### Computed density of states near the Fermi level, outward shift of the neighbours and defect formation energy of point defects in crystals that contain niobium

Below are 20 point defects in crystals that contain niobium. Their density of states near the Fermi level, outward shift of the neighbours and defect formation energy come from PBE calculations carried out in VASP 6.6.1.

```
crystal,crystal structure,defect,DOS within 0.4 eV of the Fermi level (states/eV per atom),mean outward shift of neighbours (Å),defect formation energy (eV)
Ta3NbSiC3,Immm,"Ta vacancy (next to 5 C and 1 Si), cell of 31 atoms",0.384,-0.44,1.003
LiNbSO,Pmm2,"S vacancy, cell of 31 atoms",0.208,-0.35,1.930
YNbC2,R-3m,"Nb-on-Y antisite, cell of 28 atoms",0.238,-0.14,-0.115
TaNbCo4,F-43m,"Co vacancy, cell of 23 atoms",1.553,-0.06,2.134
NbH2,fluorite,"Nb vacancy, cell of 47 atoms",0.367,-0.03,1.515
Ti3NbSi4,Pmmm,"Si vacancy (site 1 of 2), cell of 31 atoms",0.687,-0.03,1.977
TaNbAl6,P4/mmm,"Nb-on-Ta antisite, cell of 32 atoms",0.166,0.00,-0.439
TiNbCo4,F-43m,"Nb-on-Ti antisite, cell of 24 atoms",1.524,0.01,0.452
Ti2TaNbSi4,Pmmm,"Si-on-Nb antisite, cell of 32 atoms",0.597,0.01,1.333
TiNbN2,P-6m2,"Nb-on-Ti antisite, cell of 36 atoms",0.428,0.01,1.044
ZrHf4NbN6,P3m1,"Nb-on-Hf antisite (site 3 of 4), cell of 36 atoms",0.328,0.03,1.444
NbMoN2,P3m1,"Mo vacancy (site 1 of 2), cell of 31 atoms",0.374,0.05,2.232
Ta2NbN3,P-6,"Nb vacancy, cell of 35 atoms",0.202,0.06,3.778
Ti2Ta2NbC5,C2/m,"Ti vacancy, cell of 29 atoms",0.264,0.06,5.740
Zr3NbC4,R-3m,"Zr vacancy (site 2 of 2), cell of 31 atoms",0.320,0.09,8.805
Ti2TaNbRu4,P4/mmm,"Ru-on-Ta antisite, cell of 32 atoms",0.785,0.11,0.944
TaNbN2,Pm,"Ta vacancy (site 3 of 3), cell of 23 atoms",0.253,0.11,4.055
NbVC2,R-3m,"C vacancy, cell of 27 atoms",0.478,0.13,-0.319
NbC,I4/mmm,"C vacancy, +1.6% biaxial strain in the (001) plane, cell of 31 atoms",0.387,0.14,-1.065
Ta3NbSi4C8,P3m1,"Nb-on-Si antisite (site 2 of 4), cell of 48 atoms",0.224,0.15,0.607
```

Knowing the density of states near the Fermi level of a crystal in this table says little about its defect formation energy. The Zr vacancy in Zr3NbC4 has the highest defect formation energy in the table, 8.805 eV, and the C vacancy in NbC the lowest, -1.065 eV. The defects considered are neutral. Atoms removed or added are exchanged with the pure elements.